### Table of surface energy and ionisation energy for films with (100) faces that contain iodine

For 8 films with (100) faces that contain iodine, I calculated the surface energy and ionisation energy with r2SCAN in VASP. The results are in the table below.

```
crystal,crystal structure,film,surface energy (J/m²),ionisation energy (eV)
SrBiIO2(100),Cmcm,11.7 Å,0.877,6.240
Ca3H2I4(100),I4/mmm,4.5 Å,0.232,6.511
InI(100),Cmcm,9.5 Å,0.136,5.409
Cs2PdI6(100),I4/mmm,17.7 Å,0.129,6.170
RbAuI3(100),C2/m,11.7 Å,0.127,5.378
CsBaI3(100),Pnma,9.1 Å,0.125,6.210
Rb2SiI5Br(100),I4mm,15.8 Å,0.092,5.948
Au4IN(100),I-4m2,7.2 Å,-0.105,4.642
```

The ionisation energy is highest for Ca3H2I4(100) and lowest for Au4IN(100), at 6.511 eV and 4.642 eV. Crystals with a higher ionisation energy tend, on the whole, to have a higher surface energy as well. This does not hold for CsBaI3(100) and InI(100). The ionisation energy of CsBaI3(100) is higher, at 6.210 eV against 5.409 eV, but its surface energy is lower, at 0.125 J/m² against 0.136 J/m². SrBiIO2(100) and Cs2PdI6(100) have nearly the same ionisation energy (6.240 eV and 6.170 eV) but clearly different values of surface energy (0.877 J/m² and 0.129 J/m²).